Maximum shift of a host atom and defect formation energy computed for arsenic interstitials in crystals that contain arsenic

The following table gives calculated maximum shift of a host atom and defect formation energy for 10 arsenic interstitials in crystals that contain arsenic. The calculations used r2SCAN and were carried out with VASP 6.6.1.

| crystal | crystal structure | defect | max. shift of a host atom (Å) | defect formation energy (eV) |
|---|---|---|---|---|
| Sb2AsS2 | C2/m | As interstitial, cell of 31 atoms | 0.78 | 2.44 |
| Ag3As | P6_3/mmc | As interstitial, cell of 25 atoms | 0.80 | 1.45 |
| AlInSbAs | R3m | As interstitial, cell of 29 atoms | 1.04 | 2.70 |
| AlGaAsP | P3m1 | As interstitial, cell of 37 atoms | 1.12 | 3.31 |
| BAs | zinc blende | As interstitial, cell of 33 atoms | 1.15 | 8.17 |
| YCuAs2 | P4/nmm | As interstitial, cell of 33 atoms | 1.17 | 3.21 |
| AlAs | zinc blende | As interstitial, cell of 33 atoms | 1.22 | 5.08 |
| GaAs | R-3m | As interstitial, cell of 29 atoms | 1.32 | 3.01 |
| GaInAs2 | P3m1 | As interstitial, cell of 37 atoms | 1.33 | 2.41 |
| InAs | wurtzite | As interstitial, cell of 37 atoms | 1.40 | 2.57 |

Within the present data, the defect formation energy gives little indication of the maximum shift of a host atom. All defects in this set are neutral. Their energies refer to exchange of atoms with the pure elements.